## Results for films that contain chlorine, minimum direct gap, electron affinity and ionisation energy

What follows is a table of minimum direct gap, electron affinity and ionisation energy for 13 films that contain chlorine, computed with LDA in GPAW. For the structures themselves, a prior relaxation with PBEsol was used.

| crystal | crystal structure | film | minimum direct gap (eV) | electron affinity (eV) | ionisation energy (eV) |
|---|---|---|---|---|---|
| Na4H2ClF(11-20) | – | 7 Å, F at the surface | 2.85 | 1.310 | 4.163 |
| Mg2AsCl(11-20) | R3m | 10.9 Å | 0.65 | 4.073 | 4.726 |
| Na2HCl(11-20) | – | 7 Å, Cl at the surface | 3.24 | 1.780 | 4.992 |
| CsTlICl(110) | P4mm | 13.7 Å | 2.76 | 2.342 | 5.101 |
| Na4H2BrCl(11-20) | – | 7 Å, Br at the surface | 3.24 | 2.033 | 5.212 |
| CdBiS2Cl(001) | Pnma | 18.8 Å | 0.90 | 4.383 | 5.277 |
| Na4H2ICl(11-20) | – | 7 Å, I at the surface | 3.27 | 2.315 | 5.457 |
| AgCl(001) | rock salt | 16.3 Å | 2.08 | 4.908 | 5.620 |
| RbCl(001) | rock salt | 16.4 Å | 4.57 | 1.698 | 6.268 |
| K3S2Cl3O7(010) | – | 8 Å, S at the surface | 3.31 | 3.027 | 6.333 |
| Mg2BrCl3(11-20) | P-6m2 | 8.6 Å | 2.73 | 4.023 | 6.734 |
| CaCl2(001) | – | 10 Å, Ca at the surface | 4.91 | 2.105 | 6.962 |
| PbCl2(010) | Pnma | 6.7 Å | 2.58 | 4.571 | 7.154 |

For Na4H2ClF(11-20) the electron affinity is 1.310 eV, the smallest in the set, whereas AgCl(001) reaches 4.908 eV, the largest. Crystals with a larger electron affinity mostly have a smaller minimum direct gap, though not in every case. An exception shows up with K3S2Cl3O7(010), whose electron affinity of 3.027 eV is larger than that of Na4H2ClF(11-20) (1.310 eV). Its minimum direct gap, 3.31 eV, is nonetheless larger than the 2.85 eV of Na4H2ClF(11-20). The electron affinity of Mg2AsCl(11-20) (4.073 eV) is close to that of Mg2BrCl3(11-20) (4.023 eV). Their minimum direct gap, however, is 0.65 eV and 2.73 eV respectively. The 4 crystals that contain sodium have a mean electron affinity of 1.859 eV, the others one of 3.459 eV.